### Maximum atomic spin moment and band gap in crystals that contain niobium, calculated values

The maximum atomic spin moment and band gap shown for these 7 crystals that contain niobium come from HSE03 calculations run in VASP. Structural relaxation preceded these calculations and used PBEsol. No calculation is needed for the mean atomic mass, which the formula fixes.

| crystal | structure | max. spin moment of an atom (μB) | band gap (eV) | mean atomic mass (u) |
|---|---|---|---|---|
| Ba2NbFeO6 | P4/mmm | 4.21 | 0.00 | 51.9 |
| TaNbCr2O8 | Imm2 | 2.88 | 3.02 | 42.2 |
| HfTi2NbO8 | Cmmm | 0.40 | 0.00 | 41.3 |
| HfTi2NbO8 | C2/m | 0.40 | 0.00 | 41.3 |
| DyNbO4 | P2/c | 4.91 | 4.66 | 53.2 |
| NbCrO4 | I4_1md | 2.87 | 2.98 | 34.8 |
| Ti2TaNbO8 | C2/m | 0.78 | 0.00 | 41.5 |

Crystals with a larger maximum atomic spin moment tend to have a higher mean atomic mass, though not in every case. One exception is NbCrO4. It has a larger maximum atomic spin moment than HfTi2NbO8 (Cmmm), 2.87 μB against 0.40 μB, but a lower mean atomic mass, 34.8 u against 41.3 u. Averaged over the 3 crystals that contain titanium, the maximum atomic spin moment is 0.53 μB, against 3.72 μB for the rest. Such calculations leave open whether all of these crystals can be made. Several are known only on paper.